Computed band gap and effective hole mass of selected crystals that contain yttrium

The following values of the band gap and effective hole mass refer to 8 crystals that contain yttrium and were obtained from PBE calculations performed with VASP. All structures used here were previously relaxed with r2SCAN. While the other quantities are calculated, the mean atomic mass is fixed by the chemical formula.

| crystal | mean atomic mass (u) | band gap (eV) | hole mass (mₑ) |
|---|---|---|---|
| Y2Sc2Ga2InN7 (Imm2) | 44.3 | 1.1 | 0.441 |
| LaY5Nb2O14 (C2/m) | 45.1 | 3.0 | 1.986 |
| LuYSi2O7 (C2) | 39.3 | 4.8 | 2.513 |
| La2YNbO7 (Ama2) | 52.0 | 3.0 | 1.717 |
| Y2O3 (P2_1/m) | 45.2 | 2.8 | 1.201 |
| YScInN3 (I4mm) | 48.5 | 0.7 | 0.379 |
| La3Y3Nb2O14 (C2) | 49.7 | 2.9 | 1.760 |
| Y3NbO7 (Cmcm) | 42.9 | 2.9 | 2.042 |

With 2.513 mₑ, LuYSi2O7 shows the largest effective hole mass of the set, while YScInN3, with 0.379 mₑ, shows the smallest. Crystals with a larger effective hole mass tend, on the whole, to have a larger band gap as well. An exception is Y3NbO7 compared with La2YNbO7: its effective hole mass is larger, 2.042 mₑ against 1.717 mₑ, yet its band gap, 2.9 eV, is smaller than the 3.0 eV of La2YNbO7. A mean effective hole mass of 1.876 mₑ is found for the 4 entries that contain niobium, compared with 1.133 mₑ for the rest of the table.

Band gaps from PBE usually underestimate the measured values. Calculations of this kind do not establish whether all of these crystals can be made, and some of them exist only on paper.